Table of mean nearest-neighbour distance, electron affinity and minimum direct gap for films with (10-10) faces

This table gives the mean nearest-neighbour distance, electron affinity and minimum direct gap of 6 films with (10-10) faces. All values were calculated with LDA using GPAW 26.7.0.

```
crystal          crystal structure                     film  mean nearest-neighbour distance (Å)  electron affinity (eV)  minimum direct gap (eV)
CdTe(10-10)                      –  12 Å, Te at the surface                                2.737                     4.3                    1.164
Cd3Te2Se(10-10)                  –  12 Å, Se at the surface                                2.663                     4.7                    1.038
GaAs(10-10)               wurtzite                    3.4 Å                                2.395                     3.7                    1.897
AlP(10-10)                wurtzite                    6.7 Å                                2.290                     4.2                    2.053
Cs2ZrF6(10-10)               P-3m1                   10.7 Å                                2.192                     0.8                    6.844
AlN(10-10)                wurtzite                    5.4 Å                                1.785                     3.3                    2.702
```

In this set, the minimum direct gap is largest for Cs2ZrF6(10-10) and smallest for Cd3Te2Se(10-10). There is a general tendency for the electron affinity to be smaller when the minimum direct gap is larger. The tendency does not hold for AlP(10-10) and GaAs(10-10). The minimum direct gap of AlP(10-10) is larger (2.053 eV, against 1.897 eV for GaAs(10-10)). Its electron affinity is larger (4.2 eV, against 3.7 eV).